The table below lists the shear modulus, transverse speed of sound and density of 12 crystals of three elements, calculated with SevenNet-0 in SevenNet.

| crystal | structure | shear modulus (GPa) | transverse speed of sound (km/s) | density (g/cm³) |
|---|---|---|---|---|
| Al3AsP2 | P3m1 | 35.0 | 3.55 | 2.79 |
| ZrTaCl6 | Fm-3m | 19.7 | 2.43 | 3.33 |
| Ga4P3F3 | Cm | 17.5 | 2.10 | 3.98 |
| FeCoF4 | Cmmm | 23.3 | 2.35 | 4.21 |
| Ca3MgTe8 | R-3 | 3.6 | 0.88 | 4.66 |
| ThZr2O6 | P-31m | 57.9 | 3.00 | 6.44 |
| CrMoN2 | Pmm2 | 94.9 | 3.50 | 7.74 |
| LaPbO | P4/nmm | 15.1 | 1.38 | 7.93 |
| In5Ni4Cu | P4/m | 13.2 | 1.20 | 9.14 |
| W2Si3Ge | Amm2 | 57.3 | 2.36 | 10.28 |
| VWN2 | Imm2 | 113.5 | 3.16 | 11.38 |
| TaCo6W | P4/mmm | 72.9 | 2.41 | 12.52 |

The transverse speed of sound ranges from 0.88 km/s for Ca3MgTe8 to 3.55 km/s for Al3AsP2. Crystals with a higher shear modulus tend to have a higher transverse speed of sound as well, though the trend is not strict. Among the crystals that break the pattern are TaCo6W and Al3AsP2, where a higher shear modulus for TaCo6W (72.9 GPa against 35.0 GPa) goes with a lower transverse speed of sound (2.41 km/s against 3.55 km/s).